Table of minimum direct gaps for crystals that contain carbon

The table below gives calculated minimum direct gaps for 8 crystals that contain carbon, obtained with MS2 as implemented in VASP. Geometry relaxation was done separately with PBEsol, and the resulting structures were used as they stood. Unlike the other columns, the mean atomic mass comes straight from the composition and involves no calculation of the crystal.

```
crystal    structure  mean atomic mass (u)  minimum direct gap (eV)
SrSe2C2N2       C2/c                 42.51                    3.731
TiC2O6            C2                 18.65                    3.815
HfSi3C4        P-4m2                 38.85                    1.192
CdCO3           R-3c                 34.48                    4.047
BC2N          P222_1                 12.21                    2.675
SnC5N8           I-4                 20.77                    1.508
Si3Ge2C3        Fmm2                 33.19                    0.705
BC2N            Pmm2                 12.21                    2.384
```

The largest minimum direct gap in the table belongs to CdCO3 (4.047 eV), and the smallest to Si3Ge2C3 (0.705 eV). There is no discernible trend connecting minimum direct gap with mean atomic mass in this set.